**Density and volume per atom for crystals of space group P4/mmm**

The density and volume per atom of 12 crystals of space group P4/mmm in this table come from SOGGA calculations in VASP. The mean atomic mass follows directly from the composition and was not calculated.

| crystal | mean atomic mass (u) | density (g/cm³) | volume per atom (Å³) |
|---|---|---|---|
| SrCaTi2O6 | 32 | 4.6 | 11.538 |
| NbAl6Mo | 44 | 4.8 | 15.168 |
| WS2O | 66 | 5.4 | 20.471 |
| YSc2InN4 | 44 | 5.9 | 12.339 |
| WSO2 | 62 | 6.1 | 16.880 |
| Al4GaCu5 | 50 | 6.3 | 12.990 |
| In2AsP | 84 | 6.6 | 21.166 |
| Al4GaCo5 | 47 | 7.0 | 11.235 |
| NbCu6Mo | 71 | 9.4 | 12.574 |
| Lu2SeS | 115 | 9.6 | 19.927 |
| NbCo6Mo | 68 | 9.9 | 11.367 |
| Al4GaIr5 | 114 | 14.2 | 13.355 |

Density ranges from 4.6 g/cm³ for SrCaTi2O6 to 14.2 g/cm³ for Al4GaIr5. Where the density is higher, the mean atomic mass is usually higher too. The trend fails for Al4GaCo5 against WS2O. Density: 7.0 g/cm³ and 5.4 g/cm³. Mean atomic mass: 47 u and 66 u. So Al4GaCo5 has the higher density, yet its mean atomic mass is lower. Although the atoms of WS2O are heavier than those of Al4GaCo5, WS2O is less dense. The reason is volume per atom: 20.471 Å³ for WS2O, 11.235 Å³ for Al4GaCo5. Among the 3 crystals that contain oxygen, the mean density is 5.4 g/cm³. Among the others it is 8.2 g/cm³.